This section looks at 15 crystals of space group I4/mmm. For each of them, the maximum zone-centre phonon frequency without LO shift and c-axis product of resistivity and mean free path were calculated with PBEsol, using VASP.

| crystal | max. phonon at Γ, no LO shift (cm⁻¹) | c-axis product of resistivity and mean free path (×10⁻¹⁶ Ω m²) |
|---|---|---|
| RbO2 | 1196.71 | 7.403 |
| CaRh2P2 | 423.17 | 12.587 |
| LiHf2 | 375.19 | 17.298 |
| Al3W2 | 356.17 | 14.356 |
| Ta2AlRu | 339.80 | 8.852 |
| ZrV2Co2 | 315.59 | 40.158 |
| TaAl2 | 302.61 | 7.449 |
| TaNi3 | 254.25 | 16.503 |
| ZrGa3 | 250.57 | 16.455 |
| SrCu2Ge2 | 213.83 | 10.089 |
| Zr3Sn | 200.23 | 14.939 |
| BaPd2As2 | 182.07 | 11.071 |
| YAg2 | 176.15 | 17.740 |
| SrCd4 | 153.90 | 12.640 |
| TaAu2 | 150.78 | 12.168 |

In this table, there is no clear relation between the maximum zone-centre phonon frequency without LO shift and the c-axis product of resistivity and mean free path. Looking at the maximum zone-centre phonon frequency without LO shift, the two ends of the range are RbO2 with 1196.71 cm⁻¹ and TaAu2 with 150.78 cm⁻¹.